**Table of lattice parameter c, band gap, density and lattice parameter b for crystals of space group Pmmm that contain oxygen**

In this exercise we work with 6 crystals of space group Pmmm that contain oxygen, whose lattice parameter c, band gap, density and lattice parameter b were computed at the optB88-vdW level in CP2K 2026.2.

```
crystal      c (Å)  band gap (eV)  density (g/cm³)   b (Å)
BaCaZrHfO6  5.8888            3.3              6.3  5.8805
BaSrZrHfO6  5.9124            3.4              6.7  5.9070
BaZrHfPbO6  5.9295            3.4              8.0  5.9287
ZrHfSi2O8   6.5840            2.0              5.9  6.4571
ZrHfGe2O8   6.6692            0.9              6.6  6.6299
ZrHfSn2O8   6.8612            1.7              6.9  6.8346
```

The ranking by lattice parameter c reproduces the ranking by lattice parameter b exactly, for all crystals listed. At the top of the range stands ZrHfSn2O8, with a lattice parameter b of 6.8346 Å. At the bottom stands BaCaZrHfO6, with 5.8805 Å.